Numerical experiment: volume per atom and density of crystals of space group P-6m2

In this experiment 16 crystals of space group P-6m2 were calculated with r2SCAN in VASP, and their volume per atom and density are set out below. The column of mean atomic mass derives from the formula alone, not from the calculations.

```
crystal    volume per atom (Å³)  density (g/cm³)  mean atomic mass (u)
HfNb5N6                  10.996              9.1                    61
NiCu2Sn                  15.718              8.0                    76
SiGe                     21.316              3.9                    50
ZrTiNb                   19.272              6.7                    77
Mn6PtIr                  11.514             12.9                    90
KSr2AsCl2                31.824              3.1                    60
Be3InBi2P                21.899              6.4                    84
LiNi6P4                  11.530              6.3                    44
Ni4GeSn                  12.623              9.3                    71
InCuPd                   15.913              9.9                    95
ZrHfSO                   14.658              9.0                    79
Y2CuAgO4                 15.916              5.4                    52
Cs2HfPCl                 40.039              4.2                   102
Mg2Bi                    25.894              5.5                    86
HfNb3                    19.300              9.8                   114
Y4As2Se3                 27.813              4.9                    82
```

Mn6PtIr shows the highest density in the table (12.9 g/cm³), KSr2AsCl2 the lowest (3.1 g/cm³). The volume per atom and the density broadly run against each other: crystals whose volume per atom is larger mostly have a lower density.

A departure from this is found for HfNb3 and LiNi6P4. Although the volume per atom of HfNb3 is larger (19.300 Å³ versus 11.530 Å³), its density is higher (9.8 g/cm³ versus 6.3 g/cm³). Density is mean atomic mass over volume per atom, so the heavier atoms of HfNb3 (114 u against 44 u for LiNi6P4) account for its higher density, even though its volume per atom is larger. InCuPd and Y2CuAgO4 are close in volume per atom, at 15.913 Å³ and 15.916 Å³, yet distinctly apart in density, at 9.9 g/cm³ and 5.4 g/cm³.